# Table of band gap and mean nearest-neighbour distance: crystals that contain magnesium

For 8 crystals that contain magnesium, band gap and mean nearest-neighbour distance were calculated with PBEsol, using VASP. The table gives the results. Mean atomic mass is a property of the formula, not a result of these runs.

```json
[
  {"crystal": "MgNb2", "structure": "P6_3/mmc", "band gap (eV)": 0.0, "mean atomic mass (u)": 70.04, "mean nearest-neighbour distance (Å)": 2.741},
  {"crystal": "GdMgCo4", "structure": "F-43m", "band gap (eV)": 0.0, "mean atomic mass (u)": 69.55, "mean nearest-neighbour distance (Å)": 2.579},
  {"crystal": "Mg3Zn2Cd4Se9", "structure": "Cm", "band gap (eV)": 1.1, "mean atomic mass (u)": 75.78, "mean nearest-neighbour distance (Å)": 2.520},
  {"crystal": "Mg3PH3", "structure": "Pm-3m", "band gap (eV)": 2.2, "mean atomic mass (u)": 15.27, "mean nearest-neighbour distance (Å)": 2.394},
  {"crystal": "MgMnO2", "structure": "C2/m", "band gap (eV)": 1.0, "mean atomic mass (u)": 27.81, "mean nearest-neighbour distance (Å)": 2.119},
  {"crystal": "MgPbO3", "structure": "R3c", "band gap (eV)": 1.0, "mean atomic mass (u)": 55.90, "mean nearest-neighbour distance (Å)": 2.075},
  {"crystal": "Na2MgGeO4", "structure": "C2/m", "band gap (eV)": 2.8, "mean atomic mass (u)": 25.86, "mean nearest-neighbour distance (Å)": 2.044},
  {"crystal": "Mg2SnO4", "structure": "Imma", "band gap (eV)": 2.7, "mean atomic mass (u)": 33.05, "mean nearest-neighbour distance (Å)": 2.021}
]
```

Sorting by mean nearest-neighbour distance brings out an inverse trend. A larger mean nearest-neighbour distance generally means a smaller band gap. Against the trend, Mg3PH3 has a larger mean nearest-neighbour distance than MgPbO3, 2.394 Å against 2.075 Å, and a band gap that is larger, 2.2 eV against 1.0 eV. Averaged over the 4 crystals that contain oxygen, the band gap comes to 1.9 eV. Over the others it comes to 0.8 eV. Calculated with PBEsol, band gaps are mostly smaller than measured.